# Crystals of space group P3m1 that contain carbon: volume per atom and density of states near the Fermi level

This table gathers 17 crystals of space group P3m1 that contain carbon and gives the volume per atom and density of states near the Fermi level of each, as r2SCAN+rVV10 predicts them in VASP 6.6.1.

| crystal | volume per atom (Å³) | DOS within 0.2 eV of the Fermi level (states/eV per atom) |
|---|---|---|
| ZrHfCN | 12.24 | 0.28 |
| GeC | 12.69 | 0.18 |
| SiC | 10.98 | 0.24 |
| TaNb2WC2 | 13.60 | 0.34 |
| Si3GeSnC3 | 14.03 | 0.19 |
| Ta2W3CN4 | 10.45 | 0.40 |
| TiTaNb2C2 | 13.80 | 0.61 |
| HfTaNb2C2 | 14.51 | 0.58 |
| Ge3C | 17.12 | 0.14 |
| CrMoCN | 9.21 | 0.50 |
| ZrSi2C3 | 11.42 | 0.29 |
| Ta2V3CN4 | 9.62 | 0.34 |
| V2Ge2SnC | 16.89 | 0.67 |
| ZrNb3Al2C2 | 15.19 | 0.37 |
| Ti5TaC4 | 12.39 | 0.33 |
| Si2Ge2SnC | 18.24 | 0.23 |
| TaNb2MoC2 | 13.64 | 0.34 |

Knowing the density of states near the Fermi level of a crystal here tells us little about its volume per atom. The volume per atom ranges from 9.21 Å³ for CrMoCN up to 18.24 Å³ for Si2Ge2SnC. Among the crystals, 4 contain nitrogen. Their mean volume per atom is 10.38 Å³, against 14.19 Å³ for all the others.